Below are 9 films that contain gallium with their surface energy, band gap and work function, all computed at the PBEsol level using Quantum ESPRESSO.

\begin{tabular}{lrrrrr}
\hline
crystal & crystal structure & film & surface energy (J/m²) & band gap (eV) & work function (eV) \\
\hline
AlGaSbP(11-20) & R3m & 6.2 Å & 0.648 & 0.00 & 5.036 \\
ScTaGa2As2(110) & F222 & 4.4 Å & 0.941 & 0.00 & 4.167 \\
GaBSbAs(11-20) & R3m & 5.8 Å & 0.858 & 0.00 & 4.975 \\
ScNbGa2Sb2(010) & Amm2 & 3.9 Å & 1.238 & 0.00 & 4.356 \\
GaIn(110) & CsCl type & 12.5 Å & 0.505 & 0.00 & 3.974 \\
GaNi2Sb(100) & Pmn2\_1 & 7.3 Å & 1.351 & 0.00 & 4.582 \\
Ga2InTl3C3(10-10) & P-62m & 10.7 Å & 1.045 & 0.00 & 3.650 \\
GaSb(110) & zinc blende & 6.5 Å & 0.588 & 0.00 & 4.641 \\
V2Ga5(100) & P4/mbm & 4.4 Å & 1.833 & 0.00 & 4.431 \\
\hline
\end{tabular}

In this table, work function and surface energy show no clear relation. In this set, the surface energy is highest for V2Ga5(100) (1.833 J/m²) and lowest for GaIn(110) (0.505 J/m²).